# Calculation of effective hole mass and effective electron mass for sheets that contain indium

Calculated values of the effective hole mass and effective electron mass are reported here for 14 sheets that contain indium. All calculations were carried out in VASP 6.6.1 at the rev-vdW-DF2 level.

| crystal | form | hole mass (mₑ) | electron mass (mₑ) |
|---|---|---|---|
| GaInS2 | 2 layers | 3.6 | 0.21 |
| InS | 3 layers | 3.4 | 0.20 |
| In6Se5S | 2 layers | 3.1 | 0.16 |
| AlIn2Se3 | single layer | 2.9 | 0.20 |
| GaInSeS | 3 layers | 2.7 | 0.39 |
| GaIn3Se3S | 2 layers | 2.1 | 0.17 |
| Ga3InSe4 | 2 layers | 2.1 | 0.14 |
| Cr3InCl4O4 | 2 layers | 0.8 | 1.01 |
| GaInS3 | single layer | 0.8 | 0.31 |
| In2BrCl | single layer | 0.6 | 0.34 |
| InSiTe3 | single layer | 0.3 | 0.34 |
| In6TeSe2S3 | single layer | 0.3 | 0.20 |
| InBr | 3 layers | 0.2 | 0.23 |
| In4Te2SeS | single layer | 0.2 | 0.19 |

Among the crystals, 3 contain tellurium. Their mean effective hole mass is 0.3 mₑ, against 2.0 mₑ for the remainder. The values show no evident connection between the effective electron mass and the effective hole mass.